**Crystals that contain tellurium: calculated elastic constants C13**

For this part of the work we calculated the elastic constants C13 of 14 crystals that contain tellurium, using PET-MAD-S 1.6 as implemented in UPET, and the results are collected in the table below. The mean atomic mass depends only on the formula, so it is not an outcome of the calculations.

```
crystal      structure  C13 (GPa)  mean atomic mass (u)
HgZnTe2            R3m         28                 130.3
Sc5GeTe4          I4/m         25                  80.8
CdPbTe2           P3m1         21                 143.7
LiBiTe2            R3m         14                 117.8
CaAl4PbTe8        P422         16                  98.3
MoTeO6            P4mm         38                  39.9
Sc6VTe2          P-62m         42                  64.0
LiInTe2           P3m1         12                  94.2
Zn2Cd3HgTe6       P3m1         27                 119.5
Zn3CdTe4          P3m1         25                 102.4
Hg4Te2SeS         P3m1         31                 146.1
CdSnTeSe           R3m         20                 109.4
RbCu4Te3        P4/mmm         32                  90.3
SrLi4TeC           R3m          5                  36.4
```

Knowing the elastic constant C13 of a crystal in this table tells us little about its mean atomic mass. Of all the entries, Sc6VTe2 shows the highest elastic constant C13, namely 42 GPa, and SrLi4TeC the lowest, namely 5 GPa. The mean elastic constant C13 of the 3 crystals that contain lithium is 10 GPa. The crystals that remain have a mean elastic constant C13 of 28 GPa.

Not all of the crystals considered here are necessarily accessible in practice, as calculations of this kind cannot show that, and some exist only on paper.